Crystals of space group Cmcm: calculated maximum zone-centre phonon frequency without LO shift, density, minimum optical phonon frequency and formation energy

The table lists 10 crystals of space group Cmcm with their maximum zone-centre phonon frequency without LO shift, density, minimum optical phonon frequency and formation energy, calculated with MACE-MPA-0 in MACE.

```
crystal	max. phonon at Γ, no LO shift (cm⁻¹)	density (g/cm³)	min. optical phonon at Γ (cm⁻¹)	formation energy (eV/atom)
YAl2N3	726.11	4.63	-328.0	-1.0894
MgSb2O5	610.96	5.01	-204.8	-1.7268
CaSe4S	329.76	3.49	-45.5	-0.4778
Ti2Nb	214.57	5.96	-45.5	0.0566
LaBiTe3	143.96	6.91	-40.9	-0.8045
AgPbI3	110.51	6.15	-34.9	-0.5470
Na2TeO4	771.81	3.49	17.2	-1.5024
AlPtRu	277.74	12.47	54.3	-0.4834
AlNiRu	336.74	8.00	78.3	-0.2664
ZrGa2	228.70	6.99	80.3	-0.5164
```

Crystals with a higher minimum optical phonon frequency mostly have a higher density as well. For Na2TeO4 and Ti2Nb, the minimum optical phonon frequency is 17.2 cm⁻¹ and −45.5 cm⁻¹, and the density is 3.49 g/cm³ and 5.96 g/cm³. Here the crystal with the higher minimum optical phonon frequency has the lower density, against the tendency. A second case of this kind involves ZrGa2 and AlPtRu. Here ZrGa2 has the higher minimum optical phonon frequency (80.3 cm⁻¹ versus 54.3 cm⁻¹), and still the density of ZrGa2, 6.99 g/cm³, is lower than that of AlPtRu, 12.47 g/cm³. Of the crystals listed, 3 contain aluminium. Their mean density is 8.37 g/cm³, compared with 5.43 g/cm³ for the others. In the table of phonon frequencies, a negative value stands for an imaginary frequency. An imaginary frequency means that the structure is not stable in this form.